Calculated mean nearest-neighbour distance and surface energy for films that contain aluminium

The table below lists the mean nearest-neighbour distance and surface energy of 13 films that contain aluminium, all calculated with MACE-MPA-0 in MACE.

| crystal | crystal structure | film | mean nearest-neighbour distance (Å) | surface energy (J/m²) |
|---|---|---|---|---|
| Al2O3(0001) | R-3c | 10.9 Å | 1.8145 | 1.551 |
| AlCoPt(100) | I4mm | 5.5 Å | 2.4481 | 1.480 |
| Sc2AlGa3N6(10-10) | P31m | 4.9 Å | 1.9086 | 1.448 |
| AlCu5(001) | P2/m | 12.6 Å | 2.5513 | 1.313 |
| ThLuAl6(11-20) | P-6m2 | 9.4 Å | 2.8315 | 1.128 |
| CaAl2Si2(11-20) | P-3m1 | 6.2 Å | 2.5928 | 0.935 |
| Al3CuAg(11-20) | P3m1 | 6.3 Å | 2.5499 | 0.831 |
| AlInAs2(11-20) | R3m | 6.3 Å | 2.5001 | 0.519 |
| Al3Sb2As(11-20) | P3m1 | 8.6 Å | 2.5582 | 0.504 |
| AlGa2As2N(010) | Imm2 | 7.7 Å | 2.1776 | 0.421 |
| AlGaAsN(11-20) | P3m1 | 7.0 Å | 2.0317 | 0.403 |
| AlCuSe2(110) | I-42d | 7.9 Å | 2.3802 | 0.401 |
| GaAlSb2(010) | Cm | 8.2 Å | 2.7487 | 0.310 |

The mean nearest-neighbour distance ranges from 1.8145 Å for Al2O3(0001) up to 2.8315 Å for ThLuAl6(11-20). Knowing the mean nearest-neighbour distance of a crystal in this table tells one little about its surface energy. AlCu5(001) and Al3Sb2As(11-20) have almost the same mean nearest-neighbour distance (2.5513 Å and 2.5582 Å), but their surface energy differs clearly: 1.313 J/m² against 0.504 J/m².